**Calculated elastic constant C11, Debye temperature and bulk modulus of crystals that contain bromine**

For 18 crystals that contain bromine we calculated the elastic constant C11, Debye temperature and bulk modulus with PET-OMat-S in UPET. The values are set out in the following table. Unlike the other columns, the mean atomic mass is fixed by the formula and not calculated.

```
crystal            structure  C11 (GPa)  elastic Debye temperature (K)  bulk modulus (GPa)  mean atomic mass (u)
Li2IBr                P4/mmm      42.26                            219                21.4                    55
Sr3AsBr3               Pm-3m      70.04                            225                28.2                    82
Cs2AlAgBr6             Fm-3m      25.25                            120                21.9                    88
Cs2MgPbBr6            P4/mmm      41.47                            143                19.9                    98
Li6VBr8                Fm-3m      37.16                            226                22.7                    49
CuBr             zinc blende      53.86                            183                44.9                    72
Ba2PBr                  R-3m      49.56                            184                25.0                    96
CsSnBrCl2             P4/mmm      47.13                            158                20.6                    80
NaHgBr2                 R-3m      29.14                            127                20.0                    96
Ni2BiBr                P-4m2      69.80                            142                53.3                   102
Rb2CuPbBr6             Fm-3m      33.16                            134                24.7                    92
Y2MgP2Br2                R3m      66.29                            206                33.8                    61
RbHgBr3     cubic perovskite      36.47                            127                22.2                   105
RbCdBr3     cubic perovskite      44.32                            160                25.0                    88
NaBr               rock salt      39.75                            212                20.9                    51
Li5BrCl4                R-3m      58.61                            357                29.8                    26
CsSnBr3     cubic perovskite      43.66                            140                19.2                    98
CrCuAsBr                 R3m      71.07                            218                50.5                    68
```

On the whole, crystals with a higher elastic constant C11 also have a higher bulk modulus. CsSnBrCl2 and Rb2CuPbBr6 are an exception: the elastic constant C11 of CsSnBrCl2 is higher (47.13 GPa against 33.16 GPa), but its bulk modulus of 20.6 GPa is lower than that of Rb2CuPbBr6 (24.7 GPa). Averaged over the 3 crystals that contain copper, the bulk modulus is 40.0 GPa. For the others the mean is 25.6 GPa. The elastic constant C11 hardly differs between Sr3AsBr3 and CrCuAsBr (70.04 GPa, 71.07 GPa), whereas the bulk modulus does (28.2 GPa, 50.5 GPa).